**Density and volume per atom of crystals that contain zinc**

Calculations with SevenNet-0, run in SevenNet, gave the density and volume per atom of 17 crystals that contain zinc, which are listed in the table. The mean atomic mass was taken from the chemical formula and was not calculated.

| crystal | density (g/cm³) | mean atomic mass (u) | volume per atom (Å³) |
|---|---|---|---|
| MgZnO2 (R3m) | 4.093 | 30.42 | 12.3 |
| KZn2 (cubic Laves) | 3.946 | 56.62 | 23.8 |
| BaZnPF (P4/nmm) | 4.953 | 63.17 | 21.2 |
| ZnCuSi (P-62m) | 6.001 | 52.34 | 14.5 |
| Mn3ZnF8 (P-42m) | 4.343 | 31.85 | 12.2 |
| ZnPbSe2 (R-3m) | 7.354 | 107.63 | 24.3 |
| Mg10ZnPb (P-62m) | 3.142 | 42.97 | 22.7 |
| ZrNbZn2 (P4mm) | 7.404 | 78.72 | 17.7 |
| ScZnTlC2 (P-4m2) | 6.923 | 67.75 | 16.3 |
| Zn5Te2Se2S (R3m) | 5.090 | 77.21 | 25.2 |
| Zn5Cd2CuO8 (P3m1) | 5.770 | 46.45 | 13.4 |
| MgZn3O4 (Pm) | 4.775 | 35.56 | 12.4 |
| Zn2TeSe (Pmn2_1) | 5.278 | 84.33 | 26.5 |
| MgZnO2 (I-42d) | 4.084 | 30.42 | 12.4 |
| Mg2ZnCdO4 (P3m1) | 4.496 | 36.30 | 13.4 |
| ZnIn6SnN8 (P3m1) | 6.564 | 61.57 | 15.6 |
| LiZn2Pt (Heusler) | 9.683 | 83.20 | 14.3 |

The volume per atom ranged from 12.2 Å³ for Mn3ZnF8 to 26.5 Å³ for Zn2TeSe, so these two crystals had the smallest and the largest volume per atom in the set. Crystals with a higher mean atomic mass mostly had a larger volume per atom as well. The tendency did not hold for LiZn2Pt and KZn2. Although the mean atomic mass of LiZn2Pt was higher (83.20 u, compared with 56.62 u), its volume per atom came out smaller (14.3 Å³, compared with 23.8 Å³). With a mean atomic mass of 78.72 u for ZrNbZn2 and 77.21 u for Zn5Te2Se2S, the two crystals were close in mean atomic mass, yet their volume per atom came out clearly apart, at 17.7 Å³ and 25.2 Å³. Among the crystals in the table, 3 contain selenium. Their mean volume per atom came to 25.3 Å³, while the remaining crystals averaged 15.9 Å³.